Table of layer spacing, maximum atomic spin moment and work function for sheets that contain chromium

The table lists the layer spacing, maximum atomic spin moment and work function of 10 sheets that contain chromium, calculated with rev-vdW-DF2 in VASP 6.6.1.

| crystal | form | layer spacing (Å) | max. spin moment of an atom (μB) | work function (eV) |
|---|---|---|---|---|
| CrPt3Se8 | 2 layers | 5.14 | 2.73 | 5.55 |
| TiCrS4 | 2 layers | 5.63 | 2.18 | 6.15 |
| CrAsSe4 | 2 layers | 5.74 | 2.31 | 5.74 |
| NbCrSe2S2 | 2 layers | 5.98 | 2.40 | 5.49 |
| CrCuTe2 | 2 layers | 6.07 | 2.99 | 4.74 |
| CrTe2 | 3 layers | 6.13 | 2.69 | 5.30 |
| NbCrSe4 | 2 layers | 6.14 | 2.48 | 5.36 |
| TaCrSe4 | 2 layers | 6.25 | 2.59 | 5.31 |
| HfCrTe2S2 | 2 layers | 6.38 | 2.58 | 5.44 |
| TiCrTe4 | 2 layers | 6.66 | 2.65 | 5.13 |

The maximum atomic spin moment and the work function tend to move in opposite directions, a larger maximum atomic spin moment usually being accompanied by a smaller work function. One departure from this is found for CrPt3Se8 compared with NbCrSe4. The maximum atomic spin moment is larger for CrPt3Se8 (2.73 μB against 2.48 μB), but the work function is larger (5.55 eV against 5.36 eV). The maximum atomic spin moment is largest for CrCuTe2, with 2.99 μB, and smallest for TiCrS4, with 2.18 μB. Averaged over the 4 crystals that contain tellurium, the maximum atomic spin moment is 2.73 μB. For the remaining crystals the average is 2.45 μB.